Calculated maximum gap near the Fermi level and maximum atomic spin moment for 7 point defects in crystals that contain gallium (r2SCAN+D4, the unnamed code). These calculations use geometries relaxed earlier with PBEsol.

| crystal | crystal structure | defect | max. gap near the Fermi level (eV) | max. spin moment of an atom (μB) |
|---|---|---|---|---|
| GaAlN2 | Cm | H interstitial, −1% biaxial strain in the (11-20) plane, cell of 33 atoms | 2.42 | 0.09 |
| AlGaAg2S4 | I-4 | Ag-on-S antisite, cell of 32 atoms | 1.11 | 0.09 |
| GaInO3 | R3 | 12.5% Zn | 2.32 | 0.10 |
| Al2GaInN4 | P-42m | Si-doped, cell of 32 atoms | 0.81 | 0.16 |
| Al3GaIn2N6 | Cm | C-doped, cell of 36 atoms | 1.36 | 0.35 |
| LuGaO3 | Cm | Ga vacancy (4-fold site), cell of 29 atoms | 2.65 | 0.53 |
| AlGa2InO6 | Cm | Ga vacancy (6-fold site), cell of 29 atoms | 1.77 | 0.65 |

For the 3 entries that contain oxygen, the mean maximum atomic spin moment comes to 0.43 μB, against 0.17 μB for the others. The maximum atomic spin moment does not follow the maximum gap near the Fermi level in any obvious way across these crystals.